Values of transverse speed of sound and elastic constant C11 were computed with SevenNet-l3i5 in SevenNet for 8 crystals of space group R3m. They are listed below.

```json
[
  {"crystal": "TiTa3NbC5", "transverse speed of sound (km/s)": 3.82, "C11 (GPa)": 502},
  {"crystal": "HfTiSiC", "transverse speed of sound (km/s)": 3.10, "C11 (GPa)": 268},
  {"crystal": "In7As3P4", "transverse speed of sound (km/s)": 2.36, "C11 (GPa)": 92},
  {"crystal": "CaZrNi2Sb2", "transverse speed of sound (km/s)": 2.28, "C11 (GPa)": 137},
  {"crystal": "Al2GaInSb4", "transverse speed of sound (km/s)": 1.81, "C11 (GPa)": 62},
  {"crystal": "Zn2Cd3Te5", "transverse speed of sound (km/s)": 1.62, "C11 (GPa)": 60},
  {"crystal": "MnCdTe2", "transverse speed of sound (km/s)": 1.47, "C11 (GPa)": 54},
  {"crystal": "Tl3BiSe3", "transverse speed of sound (km/s)": 0.67, "C11 (GPa)": 18}
]
```

Of all crystals in the table, TiTa3NbC5 has the highest transverse speed of sound, at 3.82 km/s. Tl3BiSe3 has the lowest, at 0.67 km/s. The transverse speed of sound and the elastic constant C11 tend to increase together: crystals with a higher transverse speed of sound mostly have a higher elastic constant C11. This does not hold for In7As3P4 and CaZrNi2Sb2: In7As3P4 has the higher transverse speed of sound of the two, 2.36 km/s compared with 2.28 km/s, while its elastic constant C11 of 92 GPa is lower than the 137 GPa of CaZrNi2Sb2. Calculations of this kind do not show whether all of these crystals can be made. Some of them exist only on paper.